We calculated the ionisation energy and band gap of 20 films with (001) faces. The calculations used HSE06@PBE and were run in GPAW. Before these calculations, the structures had been relaxed with r2SCAN.

| crystal | crystal structure | film | ionisation energy (eV) | band gap (eV) |
|---|---|---|---|---|
| KNaTe(001) | Pnma | 9.2 Å | 3.96 | 2.506 |
| BaO(001) | rock salt | 11.0 Å | 4.23 | 3.306 |
| NaH(001) | rock salt | 12.0 Å | 4.90 | 4.102 |
| PtSnSe(001) | P2_13 | 12.7 Å | 5.48 | 0.880 |
| Si(001) | diamond | 8.2 Å, H-capped | 5.51 | 2.154 |
| Na4ZnCdS4(001) | I222 | 16.3 Å | 5.56 | 3.119 |
| MgS(001) | rock salt | 15.5 Å | 6.14 | 3.877 |
| MgO(001) | rock salt | 8.4 Å | 6.50 | 5.155 |
| CsI3(001) | Pnma | 15.7 Å | 6.60 | 2.773 |
| CaI2(001) | Pnnm | 11.4 Å | 6.63 | 4.674 |
| Ag2CO3(001) | P2_1/m | 9.8 Å | 7.29 | 2.406 |
| ZnS(001) | P4_2/mnm | 3.8 Å | 7.30 | 4.373 |
| RbF(001) | rock salt | 14.4 Å | 7.46 | 6.818 |
| MgC2(001) | I4/mmm | 8.4 Å | 7.69 | 3.880 |
| BiPO4(001) | Cmcm | 3.6 Å | 8.18 | 4.600 |
| HfO2(001) | P2_1/c | 13.1 Å | 8.31 | 5.547 |
| ZrGeO4(001) | I4_1/a | 5.3 Å | 8.67 | 5.575 |
| GeO2(001) | P4_12_12 | 9.0 Å | 9.39 | 4.069 |
| NaMgF3(001) | Pnma | 5.4 Å | 9.57 | 7.821 |
| NaBF4(001) | Cmcm | 6.9 Å | 11.10 | 9.973 |

In general, a higher ionisation energy goes with a larger band gap. Ag2CO3(001) and NaH(001) go against this. Ag2CO3(001) has a higher ionisation energy (7.29 eV against 4.90 eV), yet its band gap is smaller (2.406 eV against 4.102 eV). GeO2(001) and NaMgF3(001) have nearly the same ionisation energy, 9.39 eV and 9.57 eV. Their band gaps differ clearly, with 4.069 eV against 7.821 eV. Of the crystals in the table, 3 contain fluorine. They average 8.204 eV in band gap. The remaining crystals average 3.706 eV.